**Crystals that contain caesium and their band gaps**

We ran LDA calculations in Quantum ESPRESSO 7.5 on 11 crystals that contain caesium, and what you see in the table are the resulting band gaps. We took the structures as relaxed with PBE and then ran the calculations on them. Keep in mind that the mean atomic mass comes from the formula, not from the calculations.

```json
[
  {"crystal": "CsPdCl3 (P6_3/mmc)", "band gap (eV)": 0.000, "mean atomic mass (u)": 69},
  {"crystal": "CsCuCl3 (P6_3/mmc)", "band gap (eV)": 0.000, "mean atomic mass (u)": 61},
  {"crystal": "Cs2ZrCu3F12 (R-3m)", "band gap (eV)": 0.000, "mean atomic mass (u)": 43},
  {"crystal": "Cs2Ni3Se4 (Fmmm)", "band gap (eV)": 0.533, "mean atomic mass (u)": 84},
  {"crystal": "Cs2Ni2PdSe4 (C2/m)", "band gap (eV)": 0.614, "mean atomic mass (u)": 90},
  {"crystal": "Cs2PtC2 (P-3m1)", "band gap (eV)": 1.182, "mean atomic mass (u)": 97},
  {"crystal": "Cs2HgPdCl6 (I4/mmm)", "band gap (eV)": 1.269, "mean atomic mass (u)": 79},
  {"crystal": "Cs2PtBr6 (Fm-3m)", "band gap (eV)": 1.290, "mean atomic mass (u)": 104},
  {"crystal": "Cs4TiGeCl12 (R-3m)", "band gap (eV)": 2.161, "mean atomic mass (u)": 60},
  {"crystal": "Cs3NbO8 (I-42m)", "band gap (eV)": 2.758, "mean atomic mass (u)": 52},
  {"crystal": "CsSnPbCl5 (Fmmm)", "band gap (eV)": 2.990, "mean atomic mass (u)": 80}
]
```

For Cs2HgPdCl6 and CsSnPbCl5 the mean atomic mass hardly differs (79 u and 80 u), while the band gap clearly does (1.269 eV and 2.990 eV). Mean atomic mass and band gap don't seem to be connected in any clear way for these crystals.